For 6 crystals of space group Imm2 that contain phosphorus, the density, band gap and lattice parameter a given here were obtained from calculations with PW91, performed in SIESTA.

| crystal | density (g/cm³) | band gap (eV) | a (Å) |
|---|---|---|---|
| TaNbP2 | 8.7 | 0.0 | 3.340 |
| In7As2P3N2 | 5.3 | 0.0 | 4.105 |
| Ga7As2P3N2 | 4.7 | 0.0 | 3.786 |
| Ga3AsP2 | 4.3 | 1.0 | 3.974 |
| Al7As2P3N2 | 3.0 | 0.4 | 3.750 |
| Al3AsP2 | 2.7 | 1.5 | 3.966 |

Among the crystals in the table, 3 contain nitrogen. Their mean band gap is 0.1 eV, compared with 0.8 eV for the remainder. Crystals with a larger band gap generally have a lower density, although the relation is not strict. A counterexample is provided by Ga3AsP2 and Al7As2P3N2. With a band gap of 1.0 eV, Ga3AsP2 exceeds the 0.4 eV of Al7As2P3N2 in this respect, yet its density is higher: 4.3 g/cm³, as opposed to 3.0 g/cm³ for Al7As2P3N2. With PW91, computed volumes tend to exceed the measured ones slightly, which makes the densities slightly too low.